The elastic constant C13 and transverse speed of sound of 15 crystals of four elements were calculated with r2SCAN in VASP 6.6.1 and are gathered in the table that follows.

```
crystal             C13 (GPa)  transverse speed of sound (km/s)
CdHg2Te2S (P3m1)         30.4                              1.39
Sn3TeSeS (P3m1)          23.5                              1.77
InCdAsTe (R3m)           29.4                              1.89
Cu2HgSiSe4 (I-42m)       56.5                              2.03
AlCdSbSe (R3m)           31.9                              2.22
Mg2AlCuSe4 (I-42m)       50.1                              2.38
GaIn2SbP2 (P3m1)         32.2                              2.63
GaIn2AsP2 (I-4m2)        52.5                              2.76
GaWBiO6 (P312)          101.7                              2.85
AlIn2AsP2 (P3m1)         38.3                              2.90
Ba2TiPbO6 (P4mm)         76.1                              3.29
Sc2AlInN4 (P-4m2)       138.7                              3.49
Ga4SeC2S (I-4)           81.1                              3.59
Al2GaInP4 (P-4m2)        61.7                              3.71
Ba2ZrTiO6 (P4/mmm)       97.4                              4.22
```

As a rule, though with exceptions, a crystal whose elastic constant C13 is higher also has a higher transverse speed of sound. Compare GaWBiO6 with Al2GaInP4. The former has the higher elastic constant C13, 101.7 GPa against 61.7 GPa, but its transverse speed of sound is lower, 2.85 km/s against 3.71 km/s. The highest transverse speed of sound in the set belongs to Ba2ZrTiO6 (4.22 km/s), and the lowest belongs to CdHg2Te2S (1.39 km/s).